Interlayer binding energy, mean nearest-neighbour distance and layer spacing of sheets that contain sulfur

9 sheets that contain sulfur were calculated with rev-vdW-DF2 in VASP. The table gives their interlayer binding energy, mean nearest-neighbour distance and layer spacing.

| crystal | form | binding energy of the two layers (J/m²) | mean nearest-neighbour distance (Å) | layer spacing (Å) |
|---|---|---|---|---|
| GeSb2Te3S | turned 180°, Te over Te | 0.20 | 2.91 | 14.5273 |
| GeSb2S4 | turned 180°, S over a deeper S | 0.32 | 2.66 | 12.8186 |
| Bi2S3 | parallel, S over a deeper S | 0.29 | 2.79 | 9.2876 |
| MgSiS3 | parallel, S over a deeper S | 0.45 | 2.37 | 8.9099 |
| GaInS2 | turned 180°, S over a hollow | 0.25 | 2.45 | 7.9238 |
| WTeS | turned 180°, S over Te | 0.25 | 2.53 | 7.2197 |
| NbS2 | turned 180°, S over Nb | 0.38 | 2.48 | 6.1064 |
| TaS2 | turned 180°, S over Ta | 0.38 | 2.47 | 6.0024 |
| NiSO | turned 180°, O over Ni | 0.56 | 2.05 | 4.6309 |

NiSO has the highest interlayer binding energy in the table, 0.56 J/m², and GeSb2Te3S the lowest, 0.20 J/m². The interlayer binding energy and the mean nearest-neighbour distance tend to move in opposite directions across the table. Compare GeSb2S4 with GaInS2: interlayer binding energy 0.32 J/m² and 0.25 J/m², mean nearest-neighbour distance 2.66 Å and 2.45 Å. Here the higher interlayer binding energy comes with the larger mean nearest-neighbour distance.